**The mean nearest-neighbour distance, band gap and density of crystals of space group R-3 that contain oxygen**

Here are 14 crystals of space group R-3 that contain oxygen with their mean nearest-neighbour distance, band gap and density. Every value comes from a PBE calculation run in GPAW.

```
crystal,mean nearest-neighbour distance (Å),band gap (eV),density (g/cm³)
In2O3,2.14,1.09,6.62
CaSnO3,2.12,3.00,4.98
MgHfO3,2.06,5.00,7.05
Na2WSnO6,2.03,2.75,6.12
Y2AlGaO6,1.99,4.54,5.61
CaTiO3,1.97,3.66,3.63
Li8HfO6,1.96,5.35,3.96
LiNbO3,1.94,4.00,4.29
Hf3SiO8,1.92,3.14,9.01
FeCoO3,1.92,0.00,5.74
TiZnO3,1.92,3.05,5.03
FeNiO3,1.90,0.00,5.87
SnPbB2O6,1.58,3.22,5.89
InCuC2O6,1.49,0.28,4.53
```

Whatever the density, the band gap seems to go its own way in this table. No crystal in the table exceeds the density of Hf3SiO8, at 9.01 g/cm³, and none falls below that of CaTiO3, at 3.63 g/cm³.